**Calculated mean nearest-neighbour distance, density of states near the Fermi level and density of crystals of two elements**

Here we look at 6 crystals of two elements. Their mean nearest-neighbour distance, density of states near the Fermi level and density were calculated with optB88-vdW, using SIESTA, and are collected in the table.

| crystal | mean nearest-neighbour distance (Å) | DOS within 0.2 eV of the Fermi level (states/eV per atom) | density (g/cm³) |
|---|---|---|---|
| ZrS (P4/nmm) | 2.6298 | 0.7 | 5.648 |
| NbC (R3m) | 2.1007 | 0.5 | 6.582 |
| Ag2Pt (CdI2 type) | 2.8521 | 0.4 | 13.483 |
| InAg3 (I4/mmm) | 2.9886 | 0.3 | 9.578 |
| CdAg2 (Immm) | 2.9634 | 0.3 | 9.649 |
| BN (WC type) | 1.8300 | 0.2 | 3.386 |

The density of states near the Fermi level ranges from 0.2 states/eV per atom for BN up to 0.7 states/eV per atom for ZrS. Knowing the density of states near the Fermi level of a crystal here tells us little about its mean nearest-neighbour distance.